Listed below are 6 sheets that contain sulfur together with their ionisation energy, layer spacing, mean nearest-neighbour distance and maximum atomic spin moment, as calculated with r2SCAN+rVV10 using VASP 6.6.1.

| crystal | ionisation energy (eV) | layer spacing (Å) | mean nearest-neighbour distance (Å) | max. spin moment of an atom (μB) |
|---|---|---|---|---|
| CrSBr | 6.426 | 8.02 | 2.4280 | 3.055 |
| VSnS4 | 6.402 | 5.73 | 2.4103 | 1.191 |
| CrCoS2Br2 | 6.253 | 7.99 | 2.3387 | 3.022 |
| CoC2S2N2 | 5.134 | 5.76 | 1.3999 | 0.906 |
| MnPS3 | 5.700 | 6.48 | 2.1425 | 4.423 |
| CrPS4 | 6.101 | 6.18 | 2.0989 | 2.993 |

In general, a larger mean nearest-neighbour distance goes with a higher ionisation energy, although the trend is not strict. MnPS3 and CrPS4 run against this tendency. MnPS3 has the larger mean nearest-neighbour distance of the two (2.1425 Å and 2.0989 Å), while its ionisation energy is lower (5.700 eV and 6.101 eV). A mean ionisation energy of 6.260 eV is found for the 3 crystals that contain chromium, compared with 5.745 eV for the rest.